Point defects in crystals that contain indium, calculated change in volume per atom, density of states near the Fermi level and distance to the site's neighbours

For 9 point defects in crystals that contain indium, the table gives the change in volume per atom, density of states near the Fermi level and distance to the site's neighbours, as calculated with PBEsol in the unnamed plane-wave code.

| crystal | crystal structure | defect | change in volume (%) | DOS within 0.4 eV of the Fermi level (states/eV per atom) | mean distance to neighbours (Å) |
|---|---|---|---|---|---|
| Ti2InN | P6_3/mmc | Zr-doped, cell of 32 atoms | 1.5 | 0.52 | 2.20 |
| In2Pt | antifluorite | 2.5% Ga | -0.4 | 0.39 | 2.64 |
| In7Pd3 | Im-3m | Ni-doped, cell of 40 atoms | -0.8 | 0.23 | 2.71 |
| In3Au2Sn | R3m | Cd-doped, cell of 24 atoms | -0.7 | 0.34 | 2.85 |
| In6Sb2As3P | Cm | Cd-doped, cell of 24 atoms | -0.7 | 0.34 | 2.90 |
| In4Te3 | R-3m | As-doped, cell of 28 atoms | -0.7 | 0.40 | 2.99 |
| GaIn3Sb2As2 | Pm | Te-doped, cell of 32 atoms | 1.6 | 0.39 | 3.00 |
| Mg2AlIn | P2/m | Si-doped, cell of 32 atoms | -0.5 | 0.41 | 3.08 |
| Th3In5 | Cmcm | Cd-doped, cell of 32 atoms | -0.1 | 0.56 | 3.23 |

The highest density of states near the Fermi level belongs to Cd-doped Th3In5, at 0.56 states/eV per atom. The lowest belongs to Ni-doped In7Pd3, at 0.23 states/eV per atom. Crystals with a higher density of states near the Fermi level mostly have a larger change in volume per atom as well. Counterexample: Si-doped Mg2AlIn and Te-doped GaIn3Sb2As2. Density of states near the Fermi level: 0.41 states/eV per atom and 0.39 states/eV per atom. Change in volume per atom: -0.5 % and 1.6 %. So Si-doped Mg2AlIn has the higher density of states near the Fermi level and yet the smaller change in volume per atom.